Point defects in crystals that contain boron compared by substitution energy, change in volume per atom and distance to the site's neighbours

Using UPET at the PET-OMat-S level, we computed the substitution energy, change in volume per atom and distance to the site's neighbours of 9 point defects in crystals that contain boron. The table collects these results.

| crystal | crystal structure | defect | substitution energy (eV) | change in volume (%) | mean distance to neighbours (Å) |
|---|---|---|---|---|---|
| Ta3B4 | Immm | Ti-doped, cell of 35 atoms | -1.043 | -0.4 | 2.444 |
| MoB2 | R-3m | V-doped, cell of 24 atoms | -0.568 | -1.1 | 2.313 |
| AlBSb2 | R3m | Ga-doped, cell of 28 atoms | -0.066 | -0.1 | 2.608 |
| FeCoB | Fmmm | Mn-doped, cell of 36 atoms | -0.011 | 0.0 | 2.476 |
| InBP2 | P-4m2 | Ge-doped, cell of 32 atoms | 0.208 | -1.4 | 2.376 |
| BPS4 | I-4 | Ge-doped, cell of 30 atoms | 0.714 | 4.1 | 2.256 |
| NbB | Cmcm | Al-doped, cell of 28 atoms | 2.481 | 3.3 | 2.120 |
| Li3BN2 | P4_2/mnm | Si-doped, cell of 24 atoms | 2.797 | 5.4 | 1.635 |
| HfB2 | P6/mmm | Cl-doped, cell of 24 atoms | 7.207 | 4.4 | 2.143 |

Compare the distance to the site's neighbours with the substitution energy: where the first is larger, the second is usually lower. A counterexample is found in Ga-doped AlBSb2 and Ti-doped Ta3B4: 2.608 Å against 2.444 Å in distance to the site's neighbours, so Ga-doped AlBSb2 has the larger distance to the site's neighbours, but -0.066 eV against -1.043 eV in substitution energy, so its substitution energy is higher.

Mn-doped FeCoB and V-doped MoB2 likewise do not follow the pattern, because Mn-doped FeCoB combines the larger distance to the site's neighbours (2.476 Å versus 2.313 Å) with a substitution energy that is higher (-0.011 eV versus -0.568 eV). The distance to the site's neighbours ranges from 1.635 Å for Si-doped Li3BN2 to 2.608 Å for Ga-doped AlBSb2.